## Computed band gaps of selected crystals of three elements

The following table gives calculated band gaps for 10 crystals of three elements. The calculations used optB86b-vdW and were carried out with VASP. The geometries used here were obtained from an earlier relaxation with r2SCAN+D3(BJ). Unlike the other columns, the mean atomic mass is obtained from the formula alone.

```
crystal   structure  mean atomic mass (u)  band gap (eV)
ReSeS         P-6m2                  99.1           0.00
Cd2I3Cl        R-3m                 106.8           1.88
GaInTe2      P6_3mc                 109.9           0.21
Te3C4N5         P-1                  41.7           0.00
WMo3S8         Imm2                  60.7           0.90
Mo2SeS3       P-3m1                  61.2           0.36
PtSn2S6        C2/m                  69.4           1.27
TiGeTe6        C2/m                 110.8           0.28
AsPTe3         C2/m                  97.7           0.23
TaSn3Se8       C2/m                  97.4           0.00
```

Of the crystals listed, 3 contain selenium. Their mean band gap is 0.12 eV, against 0.68 eV for the remainder. The values of the mean atomic mass and of the band gap appear unrelated across these crystals.